The following data cover 10 crystals of space group P2/m. For each, the table gives the mean nearest-neighbour distance and minimum direct gap, calculated with r2SCAN in VASP.

| crystal | mean nearest-neighbour distance (Å) | minimum direct gap (eV) |
|---|---|---|
| Ca5ZnO6 | 2.331 | 3.97 |
| Sc2AlInN4 | 2.185 | 1.90 |
| Cu7AgO4 | 1.864 | 0.71 |
| ZrHf3O8 | 2.080 | 4.28 |
| SiSn3O8 | 1.939 | 2.21 |
| Y3Sc2GaN6 | 2.249 | 0.81 |
| HfCd4SnO8 | 2.133 | 1.53 |
| Si3GeO8 | 1.786 | 4.81 |
| ScGa2InN4 | 2.161 | 1.37 |
| BaCaMg4P4 | 2.684 | 1.65 |

The mean nearest-neighbour distance ranges from 1.786 Å for Si3GeO8 to 2.684 Å for BaCaMg4P4. For these crystals the minimum direct gap and the mean nearest-neighbour distance appear unrelated, at least in any way that is clear from the table.